**The minimum optical phonon frequency and elastic constant C12 of crystals of four elements**

This section records the minimum optical phonon frequency and elastic constant C12 calculated for 17 crystals of four elements. All values came from PET-MAD-S 1.6+D3(BJ) calculations carried out in UPET.

```
crystal,structure,min. optical phonon at Γ (cm⁻¹),C12 (GPa)
AlBPN,P3m1,197,73.27
Li2BiSbO6,R3,176,57.46
YScAlN3,P3m1,155,124.46
Ba2Hf2N3F3,P-4m2,80,79.99
AlGaSbP,R3m,72,41.00
AlGaSbAs,R3m,58,38.08
Al2InAsP2,P3m1,56,47.22
Be3CdSeS3,P3m1,50,48.74
Zn2Cd2SeS3,R3m,33,47.68
GeSnSe3S,P3m1,26,51.81
Ga2In2Se3S,P3m1,20,25.80
Ga3InSe3S,P3m1,20,26.95
Zn2Cd3HgSe6,P3m1,19,40.80
In8Te2Se3S3,P3m1,11,22.46
Rb2TaNbS6,Fm-3m,-88,39.50
Cs2TaNbS6,Fm-3m,-95,39.83
Rb2BaZnF6,P4/mmm,-183,17.57
```

- The highest elastic constant C12 in the table was that of YScAlN3 (124.46 GPa), and the lowest was that of Rb2BaZnF6 (17.57 GPa).
- The table showed a tendency for the elastic constant C12 to be higher in crystals where the minimum optical phonon frequency was higher.
- This tendency did not hold for AlGaSbP and GeSnSe3S. Although AlGaSbP had the higher minimum optical phonon frequency (72 cm⁻¹ against 26 cm⁻¹), its elastic constant C12 of 41.00 GPa was lower than the 51.81 GPa of GeSnSe3S.
- A mean elastic constant C12 of 92.57 GPa was found for the 3 crystals that contain nitrogen, against 38.92 GPa for the rest.

In the table of phonon frequencies, a negative value stood for an imaginary frequency, which meant that the structure was not stable in this form. These calculations did not show whether all of the crystals could actually be made, and some of them existed only on paper.